Table of ionisation energy, band gap and electron affinity for films with (110) faces

In CP2K 2026.2, we ran PBE+D4 calculations on 8 films with (110) faces. The table holds the resulting ionisation energy, band gap and electron affinity. The crystal structures were relaxed beforehand with PBEsol, a different method from the one used for these calculations.

```
crystal       crystal structure    film  ionisation energy (eV)  band gap (eV)  electron affinity (eV)
AlCuTe2(110)              I-42d   6.4 Å                     5.1           0.16                    4.90
InP(110)            zinc blende   6.2 Å                     5.3           0.62                    4.69
AlSb(110)           zinc blende  13.1 Å                     4.9           0.65                    4.28
GaB2As3(110)             Cmc2_1   5.4 Å                     5.1           0.73                    4.35
GaP(110)            zinc blende  11.5 Å                     5.3           1.14                    4.16
InAs(110)           zinc blende   4.3 Å                     5.1           1.55                    3.55
ZnCdTe2(110)              I-42d   8.9 Å                     4.9           1.72                    3.18
NaCl(110)             rock salt  21.8 Å                     6.3           4.36                    1.90
```

As a tendency, a crystal with a larger band gap has a smaller electron affinity. GaB2As3(110) and AlSb(110) go against this tendency. The band gap is 0.73 eV for GaB2As3(110) and 0.65 eV for AlSb(110), so it is larger for GaB2As3(110), but the electron affinity of GaB2As3(110) is larger: 4.35 eV compared with 4.28 eV. The largest band gap in the table belongs to NaCl(110) and the smallest band gap to AlCuTe2(110).